Films with (110) faces and their calculated density of states at the Fermi level, work function and surface energy

Listed here are 6 films with (110) faces with their density of states at the Fermi level, work function and surface energy, calculated at the r2SCAN level using the unnamed code.

| crystal | crystal structure | film | DOS at the Fermi level (states/eV per atom) | work function (eV) | surface energy (J/m²) |
|---|---|---|---|---|---|
| Ti2N(110) | I4_1/amd | 10.2 Å | 0.67 | 3.24 | 2.9 |
| MgTiTlAg(110) | F-43m | 4.8 Å | 0.65 | 3.99 | 0.8 |
| TiN(110) | rock salt | 4.5 Å | 0.48 | 3.13 | 3.1 |
| In3AsP2(110) | P4mm | 11.3 Å | 0.33 | 4.36 | 0.4 |
| Zr2CN(110) | P4/mmm | 6.9 Å | 0.29 | 2.77 | 1.6 |
| MoSi2(110) | I4/mmm | 11.3 Å | 0.27 | 4.11 | 2.3 |

At 0.67 states/eV per atom, the density of states at the Fermi level of Ti2N(110) is the highest in the set. The lowest density of states at the Fermi level belongs to MoSi2(110), with 0.27 states/eV per atom. No clear trend links the surface energies in the table to the densities of states at the Fermi level. Averaged over the 3 crystals that contain titanium, the density of states at the Fermi level is 0.60 states/eV per atom. For the rest of the table, the mean is 0.30 states/eV per atom.